### Computed electron affinity and minimum direct gap for films that contain oxygen

Calculations with HSE06 in VASP gave the electron affinity and minimum direct gap of 15 films that contain oxygen, which are listed in the table. The crystal structures had been relaxed with PBEsol before these calculations.

\begin{tabular}{lrrrr}
\hline
crystal & crystal structure & film & electron affinity (eV) & minimum direct gap (eV) \\
\hline
Lu2Si2O7(110) & C2/m & 5.3 Å & 2.42 & 5.222 \\
SiGeO4(001) & P-42\_1m & 5.6 Å & 4.66 & 5.045 \\
MgGeO3(100) & C2/m & 18.5 Å & 4.60 & 4.709 \\
ZrHfO4(010) & P2\_1/m & 5.4 Å & 2.18 & 4.614 \\
ZrTiO4(100) & I-4m2 & 9.7 Å & 3.44 & 4.230 \\
Ti2SO3(001) & – & 9 Å, S at the surface & 4.70 & 3.349 \\
HfO2(010) & P2\_1/c & 7.8 Å & 1.68 & 3.004 \\
KSbO2(001) & C2/c & 6.9 Å & 2.28 & 2.961 \\
Ti2SeO3(001) & – & 9 Å, Se at the surface & 4.54 & 2.925 \\
TiGeO4(010) & Cmmm & 9.6 Å & 6.25 & 2.305 \\
AgBiO2(010) & C2/m & 8.8 Å & 3.08 & 2.138 \\
Hf3Se2O4(001) & – & 8 Å, Se at the surface & 4.53 & 2.132 \\
ZnO(110) & rock salt & 9.1 Å & 4.57 & 1.565 \\
AgIO4(100) & I-42m & 7.8 Å & 5.94 & 1.500 \\
Ca4P2O(100) & I4/mmm & 11.1 Å & 2.51 & 0.673 \\
\hline
\end{tabular}

The minimum direct gap and the electron affinity showed no evident connection across these crystals.